Table of electron affinity, band gap and ionisation energy for films with (11-20) faces that contain sulfur

For 18 films with (11-20) faces that contain sulfur, the electron affinity, band gap and ionisation energy were calculated with HSE06@PBE using GPAW. The values are given below. The structures used were not relaxed with the present method but had been relaxed earlier with PBE.

| crystal | crystal structure | film | electron affinity (eV) | band gap (eV) | ionisation energy (eV) |
|---|---|---|---|---|---|
| SnPb2SeS2(11-20) | P3m1 | 4.3 Å | 3.07 | 2.019 | 5.09 |
| Cd2TeS(11-20) | – | 8 Å, Te at the surface | 3.66 | 2.555 | 6.22 |
| MgZn2SeS2(11-20) | P3m1 | 5.9 Å | 3.28 | 3.490 | 6.76 |
| Mg3Se2S(11-20) | P3m1 | 8.3 Å | 3.15 | 3.761 | 6.91 |
| Cd5SeS4(11-20) | R3m | 4.2 Å | 3.69 | 2.904 | 6.59 |
| InAgS2(11-20) | R-3m | 7.6 Å | 3.62 | 3.569 | 7.19 |
| Sr2SO(11-20) | R-3m | 4.0 Å | 1.75 | 3.224 | 4.98 |
| CdPbTeS(11-20) | R3m | 8.5 Å | 3.28 | 2.409 | 5.69 |
| Al2CS(11-20) | R3m | 8.7 Å | 3.73 | 1.402 | 5.13 |
| MgZnSeS(11-20) | P3m1 | 10.1 Å | 3.29 | 3.384 | 6.68 |
| SnPbSeS(11-20) | R3m | 6.4 Å | 3.85 | 0.832 | 4.68 |
| CdZnS2(11-20) | R3m | 4.0 Å | 3.46 | 3.399 | 6.86 |
| KBiS2(11-20) | R-3m | 8.3 Å | 2.25 | 2.722 | 4.98 |
| CdS(11-20) | wurtzite | 8.4 Å | 4.11 | 2.688 | 6.80 |
| ZnS(11-20) | wurtzite | 3.8 Å | 2.96 | 4.234 | 7.19 |
| ZnCdSeS(11-20) | R3m | 6.1 Å | 3.81 | 2.653 | 6.47 |
| Cd2SeS(11-20) | P3m1 | 4.3 Å | 3.60 | 3.063 | 6.67 |
| Ga2S3(11-20) | R-3c | 12.4 Å | 5.05 | 2.113 | 7.16 |

- Of all entries, ZnS(11-20) has the largest band gap, at 4.234 eV, while SnPbSeS(11-20) has the smallest band gap, at 0.832 eV.
- On the whole, band gap increases along with ionisation energy: where the ionisation energy is higher, the band gap is usually larger too.
- A counterexample is given by Ga2S3(11-20) and Sr2SO(11-20). Although Ga2S3(11-20) has the higher ionisation energy (7.16 eV against 4.98 eV), a smaller band gap is obtained for it (2.113 eV against 3.224 eV).
- Similar ionisation energy does not mean similar band gap here: ZnS(11-20) and Ga2S3(11-20) are at 7.19 eV and 7.16 eV in ionisation energy, but at 4.234 eV and 2.113 eV in band gap.